### Calculated density, mean nearest-neighbour distance and net spin moment per atom of crystals of space group C2/m

I ran PBE calculations in the unnamed code for 13 crystals of space group C2/m, and the table gives the density, mean nearest-neighbour distance and net spin moment per atom that came out of them. A note on the mass column. No calculation is needed for it. It comes from the chemical formula alone.

| crystal | mean atomic mass (u) | density (g/cm³) | mean nearest-neighbour distance (Å) | net moment per atom (μB) |
|---|---|---|---|---|
| NiPt | 126.89 | 15.671 | 2.60 | 0.55 |
| Cr3Te4 | 95.20 | 6.387 | 2.75 | 1.43 |
| NbMnGe4 | 73.06 | 7.822 | 2.67 | 0.25 |
| RbKHo2S4 | 72.83 | 4.488 | 2.89 | 1.00 |
| Fe3Se4 | 69.06 | 7.010 | 2.39 | 0.65 |
| Cd3CuO4 | 58.10 | 7.585 | 2.18 | 0.13 |
| Fe2WB3 | 54.66 | 10.069 | 1.99 | 0.50 |
| Nb4VN5 | 49.26 | 7.829 | 2.15 | 0.03 |
| CuCrO2 | 36.88 | 5.551 | 1.89 | 0.00 |
| KCrO2 | 30.77 | 4.172 | 2.20 | 0.00 |
| Na2MnFeF6 | 27.08 | 3.561 | 2.15 | 0.90 |
| Na2CrFeF6 | 26.78 | 3.565 | 2.12 | 0.75 |
| NaCrO2 | 26.75 | 4.274 | 2.11 | 0.00 |

The mean nearest-neighbour distance and the mean atomic mass tend to rise together in this table. A crystal with a larger mean nearest-neighbour distance will most often have a higher mean atomic mass. A few may break the pattern. Not every pair follows the trend. For Na2MnFeF6 the mean nearest-neighbour distance is 2.15 Å and the mean atomic mass is 27.08 u. For Fe2WB3 they are 1.99 Å and 54.66 u. So Na2MnFeF6 has the larger mean nearest-neighbour distance, but its mean atomic mass is lower. Which crystal has the largest mean nearest-neighbour distance? It is RbKHo2S4, at 2.89 Å. The smallest belongs to CuCrO2, at 1.89 Å.